For 11 crystals that contain nickel I calculated the maximum atomic spin moment and formation energy with LDA, running the calculations in CP2K. The results are in the table that follows. Unlike the other columns, the mean atomic mass follows from the formula alone.

\begin{tabular}{lrrrr}
\hline
crystal & structure & max. spin moment of an atom (μB) & formation energy (eV/atom) & mean atomic mass (u) \\
\hline
InNiBr3 & Pnma & 1.25 & -0.724 & 83 \\
GaNi3 & Cu3Au type & 0.25 & -0.336 & 61 \\
Mg4CdNiO6 & P2/m & 1.49 & -2.161 & 30 \\
Fe2Ni & I4/mmm & 2.44 & 0.003 & 57 \\
LaNi5 & P6/mmm & 0.30 & -0.245 & 72 \\
NiSb2F12 & P-1 & 1.65 & -2.106 & 35 \\
NiO & R-3m & 1.20 & -0.795 & 37 \\
ZnCo3NiCu3 & P-6m2 & 1.51 & 0.074 & 61 \\
CrNiO4 & Cmcm & 1.25 & -1.653 & 29 \\
NiP2O6 & P-31m & 1.61 & -1.988 & 24 \\
MnNiSeS & Pmc2\_1 & 3.61 & -0.389 & 56 \\
\hline
\end{tabular}

As a tendency, the mean atomic mass and the formation energy rise together in this table. Compare InNiBr3 with Fe2Ni. Although InNiBr3 has the higher mean atomic mass, 83 u against 57 u, its formation energy of -0.724 eV/atom is lower than that of Fe2Ni, 0.003 eV/atom. The same kind of exception occurs with Mg4CdNiO6 and NiP2O6. Although Mg4CdNiO6 has a higher mean atomic mass (30 u, versus 24 u for NiP2O6), its formation energy is lower, namely -2.161 eV/atom versus -1.988 eV/atom. The highest formation energy in the table belongs to ZnCo3NiCu3, at 0.074 eV/atom, and the lowest to Mg4CdNiO6, at -2.161 eV/atom.